Below are 10 point defects in crystals that contain oxygen with their gap between filled and empty levels and maximum atomic spin moment. I computed every value in the unnamed code at the PBE+D3(BJ) level.

| crystal | crystal structure | defect | gap between filled and empty levels (eV) | max. spin moment of an atom (μB) |
|---|---|---|---|---|
| NiO2 | P-3m1 | F interstitial, cell of 28 atoms | 0.000 | 0.18 |
| LiHO | P4/nmm | Li vacancy, cell of 47 atoms | 0.000 | 0.06 |
| Bi2SeO5 | Aem2 | Zn-doped, cell of 32 atoms | 0.192 | 0.13 |
| ZnSn3O4 | I4mm | Ga-doped, cell of 32 atoms | 0.194 | 0.11 |
| AsPO4 | Pnma | Ge-doped, cell of 48 atoms | 0.229 | 0.53 |
| NbI2O | C2 | Nb vacancy, cell of 31 atoms | 0.267 | 0.19 |
| V2O5 | Pmmn | 12.5% Sn | 0.410 | 0.76 |
| Te6Br2O11 | Cmcm | S-doped, cell of 38 atoms | 0.419 | 0.56 |
| CrO3 | Ama2 | V-doped, cell of 32 atoms | 0.516 | 0.51 |
| MgZnH4O4 | C2/m | Cu-doped, cell of 40 atoms | 0.847 | 0.64 |

- In this table V2O5 with 12.5% Sn reaches the largest maximum atomic spin moment, 0.76 μB, while the Li vacancy in LiHO has the smallest maximum atomic spin moment, 0.06 μB.
- I see a tendency for crystals with a larger gap between filled and empty levels to have a larger maximum atomic spin moment too, with some exceptions.
- Compare Ga-doped ZnSn3O4 with the F interstitial in NiO2. With 0.194 eV against 0.000 eV, Ga-doped ZnSn3O4 has a larger gap between filled and empty levels, yet its maximum atomic spin moment of 0.11 μB is smaller than the 0.18 μB of the F interstitial in NiO2.